Computed elastic constant C13, formation energy, Poisson's ratio and elastic constant C12 of crystals that contain molybdenum

For 9 crystals that contain molybdenum we compute the elastic constant C13, formation energy, Poisson's ratio and elastic constant C12 with PET-OMat-S in UPET 0.3.1. The table gives the values.

```
crystal   structure  C13 (GPa)  formation energy (eV/atom)  Poisson's ratio  C12 (GPa)
BaMoS3     P6_3/mmc      26.34                     -1.1868             0.35         35
PdMoSi2      P4/mmm      98.66                     -0.2585             0.41        186
W2MoSi6      I4/mmm     100.70                     -0.3831             0.20        140
TiTaMo         P3m1     136.91                     -0.0877             0.37        156
Cr2WMoN2       P4mm     152.97                     -0.2433             0.31        353
NbPt2Mo5      P-4m2     157.63                     -0.1712             0.36        166
TaMoN2         P3m1     209.58                     -0.4915             0.41        191
TaWMoC2         R3m     211.56                     -0.1589             0.31        164
WMo2N3     P6_3/mmc     217.32                     -0.4186             0.24        218
```

TiTaMo gives the highest formation energy, -0.0877 eV/atom. At the other end, BaMoS3 gives -1.1868 eV/atom. We find no clear connection between the elastic constant C13 and the formation energy here.